The table below collects the calculated distance to the site's neighbours and change in volume per atom of 14 point defects in crystals that contain sodium, obtained with PBEsol in GPAW 26.7.0.

| crystal | crystal structure | defect | mean distance to neighbours (Å) | change in volume (%) |
|---|---|---|---|---|
| Na3BiSe4 | I-43m | Ge-doped, cell of 32 atoms | 2.379 | −2.339 |
| NaLi6Sc | R-3m | Zn-doped, cell of 32 atoms | 2.842 | −1.560 |
| NaBeAs | P6_3/mmc | 12.5% Cd | 3.096 | −0.537 |
| Na4PBr | R-3m | Te-doped, cell of 24 atoms | 3.131 | −0.469 |
| NaS | Cmcm | 6.25% Ca, +1.5% biaxial strain in the (11-20) plane | 2.764 | −0.426 |
| NaI | rock salt | Te-doped, cell of 32 atoms | 3.201 | −0.031 |
| NaAuTe | P6_3/mmc | I-doped, cell of 24 atoms | 3.249 | 0.983 |
| NaCrSe2 | R-3m | 25% Pt | 2.558 | 1.166 |
| NaGe5 | P-42_1m | 5% In | 2.951 | 2.135 |
| Na2Cu4S3 | C2/m | 16.7% As | 2.325 | 2.322 |
| NaAlSi | P4/nmm | Sn-doped, cell of 24 atoms | 2.687 | 2.653 |
| NaH | rock salt | Al-doped, cell of 32 atoms | 2.424 | 2.990 |
| K2NaCl3 | P-3m1 | Cs-doped, cell of 24 atoms | 3.257 | 3.293 |
| Na4MnFeCl8 | P2/m | 25% Pb | 3.118 | 3.796 |

Across these crystals, the distance to the site's neighbours does not follow the change in volume per atom in any evident way. Across the table, the distance to the site's neighbours is largest for Cs-doped K2NaCl3 (3.257 Å) and smallest for Na2Cu4S3 with 16.7% As (2.325 Å).